**Point defects in crystals that contain zinc and their distance to the site's neighbours, maximum gap near the Fermi level and change in volume per atom**

The distance to the site's neighbours, maximum gap near the Fermi level and change in volume per atom of 6 point defects in crystals that contain zinc are given below. Each value is a calculated result. The calculations used PBEsol in GPAW.

| crystal | crystal structure | defect | mean distance to neighbours (Å) | max. gap near the Fermi level (eV) | change in volume (%) |
|---|---|---|---|---|---|
| Zn2TeS | R3m | Bi-doped, cell of 28 atoms | 2.5959 | 0.2 | 0.224 |
| Zn4SeS3 | P3m1 | 8.33% As | 2.3775 | 1.3 | 0.797 |
| ZnS | zinc blende | As-doped, cell of 32 atoms | 2.3701 | 1.8 | 0.841 |
| Zn2CdS3 | P3m1 | In-doped, cell of 36 atoms | 2.5377 | 1.0 | 0.974 |
| Zn2BeS3 | P3m1 | 5.56% In | 2.5293 | 2.2 | 1.682 |
| KZnF3 | cubic perovskite | 25% Ga | 2.0470 | 2.6 | 3.126 |

KZnF3 with 25% Ga has the largest change in volume per atom in the table, at 3.126 %. Bi-doped Zn2TeS has the smallest, at 0.224 %. The maximum gap near the Fermi level mostly grows with the change in volume per atom. A few crystals may break this pattern. An exception: In-doped Zn2CdS3 has a change in volume per atom of 0.974 %, above the 0.797 % of Zn4SeS3 with 8.33% As. Its maximum gap near the Fermi level, 1.0 eV, is smaller than the 1.3 eV of Zn4SeS3 with 8.33% As.